Here we compare minimum optical phonon frequency, lattice parameter c and lattice parameter b for 9 crystals of space group Cmc2_1 that contain nitrogen. The values come from calculations with PBEsol, run in VASP.

\begin{tabular}{lrrr}
\hline
crystal & min. optical phonon at Γ (cm⁻¹) & c (Å) & b (Å) \\
\hline
Sc2AlN3 & 214.6 & 4.453 & 6.1361 \\
Ge2N2O & 136.5 & 5.127 & 5.7826 \\
Al3PN2 & 166.0 & 5.333 & 5.7646 \\
Si2N2O & 175.4 & 4.868 & 5.5209 \\
LiGe2N3 & 158.5 & 5.046 & 5.5165 \\
NaSi2N3 & 196.2 & 4.882 & 5.5027 \\
Li2PNO2 & 195.3 & 4.702 & 5.3990 \\
LiSi2N3 & 252.3 & 4.782 & 5.2927 \\
AlB2N3 & 314.9 & 4.383 & 4.7515 \\
\hline
\end{tabular}

Of all the crystals here, AlB2N3 has the highest minimum optical phonon frequency. Its value is 314.9 cm⁻¹. The lowest minimum optical phonon frequency is that of Ge2N2O, 136.5 cm⁻¹. In most cases, the minimum optical phonon frequency is lower when the lattice parameter c is larger. This is a tendency, not a law. Not every crystal fits. Al3PN2 has a larger lattice parameter c than Ge2N2O (5.333 Å against 5.127 Å), but a higher minimum optical phonon frequency (166.0 cm⁻¹ against 136.5 cm⁻¹). Group the crystals by whether they contain oxygen. There are 3 that do, with a mean minimum optical phonon frequency of 169.1 cm⁻¹. The others have a mean of 217.1 cm⁻¹.